# Overview of formation energy and mean nearest-neighbour distance in crystals of space group P2 that contain oxygen

For 13 crystals of space group P2 that contain oxygen, the formation energy and mean nearest-neighbour distance were calculated with SevenNet-0 in SevenNet. The results are given below. The column for mean atomic mass is derived from the formula of each crystal and involves no calculation.

| crystal | formation energy (eV/atom) | mean atomic mass (u) | mean nearest-neighbour distance (Å) |
|---|---|---|---|
| Nb2GaInO8 | −2.230 | 41.5 | 1.9578 |
| Y2TaNbO8 | −3.213 | 48.3 | 1.9928 |
| HfSi3O8 | −2.744 | 32.6 | 1.7898 |
| ZrSiO4 | −2.975 | 30.6 | 1.7274 |
| ZrHfTi2O8 | −3.257 | 41.1 | 1.9648 |
| HfSiGeSnO8 | −2.270 | 43.8 | 1.8951 |
| Si2GeSn3O12 | −1.879 | 37.6 | 1.7395 |
| HfSiO4 | −3.085 | 45.1 | 1.7175 |
| ZrHfGe2O8 | −2.491 | 45.2 | 1.9176 |
| TiSiO4 | −2.918 | 23.3 | 1.6995 |
| SiGe2SnO8 | −1.810 | 35.0 | 1.8637 |
| SiGeO4 | −2.235 | 27.5 | 1.6670 |
| YScTa2O8 | −3.260 | 52.0 | 1.9830 |

At 1.9928 Å, the mean nearest-neighbour distance of Y2TaNbO8 is the largest in the set. The mean nearest-neighbour distance of SiGeO4, 1.6670 Å, is the smallest. In general, a higher mean atomic mass goes with a larger mean nearest-neighbour distance in this table. HfSiO4 is an exception to this: its mean atomic mass is higher than that of SiGe2SnO8 (45.1 u against 35.0 u), yet its mean nearest-neighbour distance is smaller (1.7175 Å against 1.8637 Å). The group series TiSiO4 1.6995 Å, ZrSiO4 1.7274 Å, HfSiO4 1.7175 Å shows no monotonic trend in the mean nearest-neighbour distance.